# Values of minimum direct gaps for crystals that contain hafnium

The 9 crystals that contain hafnium below are listed with their minimum direct gaps, computed by PBE in CP2K 2026.2. Unlike the other columns, the mean atomic mass requires no calculation beyond the formula.

```
crystal             mean atomic mass (u)  minimum direct gap (eV)
Hf2SnO6 (Immm)                     63.52                     1.96
HfTi2Pb3O9 (Pmm2)                  69.32                     2.36
Zr2HfSnO8 (Amm2)                   50.64                     2.79
HfTi3O8 (Pm)                       37.51                     3.03
Ba3Zr2HfO9 (P-3m1)                 61.13                     3.44
Zr3HfO8 (Pmmm)                     48.35                     3.48
ZrHfO4 (I4_1md)                    55.62                     3.70
SrHfO3 (Cmcm)                      62.82                     3.99
ZrHf3O8 (Pmm2)                     62.89                     4.52
```

Within this set, the mean atomic mass gives no useful indication of the minimum direct gap. Within the table, the 5 crystals that contain zirconium show a mean minimum direct gap of 3.59 eV, compared with 2.83 eV for those that do not. Hf2SnO6 (mean atomic mass 63.52 u) and SrHfO3 (mean atomic mass 62.82 u) are nearly equal in mean atomic mass but not in minimum direct gap, which is 1.96 eV for Hf2SnO6 and 3.99 eV for SrHfO3.